Results on density and elastic constant C11 for crystals of space group R3m

Calculations with PET-OMAD-S in UPET 0.3.1 have now been completed for 15 crystals of space group R3m, and the table presents the resulting density and elastic constant C11.

| crystal | density (g/cm³) | C11 (GPa) |
|---|---|---|
| Ti2TaNbN4 | 8.92 | 458.94 |
| Ga3In2N5 | 6.50 | 261.05 |
| Al2Ga3AsN4 | 4.97 | 225.24 |
| Al5B2P7 | 2.48 | 154.57 |
| In2PN | 5.65 | 134.19 |
| MgZn4S5 | 3.73 | 112.69 |
| In5As2P3 | 5.12 | 104.73 |
| In8As4P3N | 5.42 | 103.47 |
| Al4InSb5 | 4.58 | 91.05 |
| AlGa3InSb5 | 5.34 | 84.01 |
| ZnCdAsCl | 4.69 | 82.63 |
| Mg3BeSeS3 | 2.52 | 82.37 |
| Hg5Te3Se2 | 7.94 | 64.23 |
| RbLaAsCl | 4.27 | 50.33 |
| CdGeSbP | 5.27 | 38.37 |

The density ranges from 2.48 g/cm³ for Al5B2P7 to 8.92 g/cm³ for Ti2TaNbN4. For these crystals, elastic constant C11 and density appear to vary independently of each other. Averaged over the 5 crystals that contain nitrogen, the density is 6.29 g/cm³. For the remaining crystals the mean is 4.59 g/cm³. AlGa3InSb5 and Mg3BeSeS3 show that a similar elastic constant C11 need not imply a similar density: their elastic constants C11 are 84.01 GPa and 82.37 GPa, their densities 5.34 g/cm³ and 2.52 g/cm³.